# Table of ionisation energy and electron affinity for films that contain silicon

This table reports calculated ionisation energy and electron affinity for 9 films that contain silicon. The calculations were made with LDA in CP2K 2026.2. I took the structures from an earlier relaxation with r2SCAN.

```
crystal             crystal structure              film  ionisation energy (eV)  electron affinity (eV)
CdAg2SiS4(100)                  I-42m             8.3 Å                   5.874                    5.62
V2SiS2N2(11-20)                 P-6m2             7.5 Å                   5.645                    5.58
Si3Ge3Sn2C2(11-20)                R3m             3.7 Å                   4.612                    4.56
ZnSiP2(110)                     I-42d             3.8 Å                   6.000                    4.54
Si3Sn(100)                       P2/m  17.1 Å, H-capped                   4.407                    4.04
CdSiSbN(11-20)                   P3m1             3.9 Å                   5.133                    3.46
ZrSiC2(10-10)                  P6_3mc             5.7 Å                   3.308                    3.22
SiGe2(100)                       Imma   5.9 Å, H-capped                   4.438                    2.88
Cs2SiF6(110)                    Fm-3m             6.3 Å                   7.931                    1.51
```

Across this set, the ionisation energy gives no reliable indication of the electron affinity. Of the crystals in the table, Cs2SiF6(110) has the highest ionisation energy (7.931 eV) and ZrSiC2(10-10) the lowest (3.308 eV).